Calculated maximum atomic spin moment, maximum gap near the Fermi level and substitution energy of point defects in crystals that contain carbon

The maximum atomic spin moment, maximum gap near the Fermi level and substitution energy of 6 point defects in crystals that contain carbon were computed at the PBEsol level with Quantum ESPRESSO. The table below gives the results.

```
crystal   crystal structure                      defect  max. spin moment of an atom (μB)  max. gap near the Fermi level (eV)  substitution energy (eV)
SiCO4                  P2_1   B-doped, cell of 24 atoms                             0.160                                 6.1                      -2.4
CaCdC2O6                R-3   B-doped, cell of 40 atoms                             0.131                                 3.4                      -0.6
GeC3O8                   C2   B-doped, cell of 24 atoms                             0.091                                 4.1                      -2.7
CO2                  P3_121  Ga-doped, cell of 27 atoms                             0.084                                 6.0                      -0.9
TiSiC2                 P3m1  Ta-doped, cell of 36 atoms                             0.078                                 0.6                       0.3
SrHfC3N6                 R3  La-doped, cell of 44 atoms                             0.074                                 3.3                       1.0
```

Where the maximum atomic spin moment was larger, the maximum gap near the Fermi level was usually larger too. B-doped CaCdC2O6 and Ga-doped CO2 went against this tendency. B-doped CaCdC2O6 had the larger maximum atomic spin moment (0.131 μB against 0.084 μB), yet its maximum gap near the Fermi level (3.4 eV) was smaller than that of Ga-doped CO2 (6.0 eV). Defect energies were given for neutral defects, with atoms exchanged against the pure elements.